Below are 14 crystals that contain hafnium. For each one, VASP 6.6.1 calculations at the PBEsol level give the density, Poisson's ratio, Debye temperature and c-axis product of resistivity and mean free path shown.

| crystal | structure | density (g/cm³) | Poisson's ratio | elastic Debye temperature (K) | c-axis product of resistivity and mean free path (×10⁻¹⁶ Ω m²) |
|---|---|---|---|---|---|
| ScHfAl | P4/nmm | 6.492 | 0.3673 | 226.98 | 20.839 |
| Hf2Cu | I4/mmm | 12.923 | 0.2995 | 275.05 | 23.029 |
| HfRu | CsCl type | 14.130 | 0.2913 | 356.25 | 19.985 |
| Hf2AlRu3 | P-3m1 | 12.378 | 0.2994 | 381.87 | 12.308 |
| Hf2AlN | R-3m | 10.701 | 0.2516 | 396.58 | 15.482 |
| Hf2Al3Pd | R-3m | 9.044 | 0.2506 | 398.06 | 11.199 |
| HfAlC2 | P-6m2 | 7.258 | 0.3344 | 418.73 | 4.316 |
| Hf3C2N | P-3m1 | 13.287 | 0.1940 | 562.90 | 22.712 |
| ZrHfCN | P3m1 | 10.185 | 0.2434 | 563.96 | 8.124 |
| HfMo2C3 | P-3m1 | 10.465 | 0.3005 | 568.23 | 11.088 |
| ZrHf2C3 | P-3m1 | 10.822 | 0.2052 | 583.32 | 28.326 |
| HfTiCN | P4/mmm | 9.746 | 0.2057 | 679.20 | 9.634 |
| HfTi2CN2 | P-3m1 | 8.467 | 0.2141 | 714.87 | 13.147 |
| HfTi2CN2 | P3m1 | 8.476 | 0.2188 | 721.13 | 10.642 |

Of all entries, ScHfAl shows the highest Poisson's ratio (0.3673) and Hf3C2N the lowest (0.1940). In general, a higher Debye temperature goes with a lower Poisson's ratio in this table. Compare HfAlC2 and HfRu: the Debye temperature is 418.73 K for HfAlC2 and 356.25 K for HfRu, while the Poisson's ratio is 0.3344 and 0.2913. So HfAlC2 has the higher Debye temperature but a higher Poisson's ratio.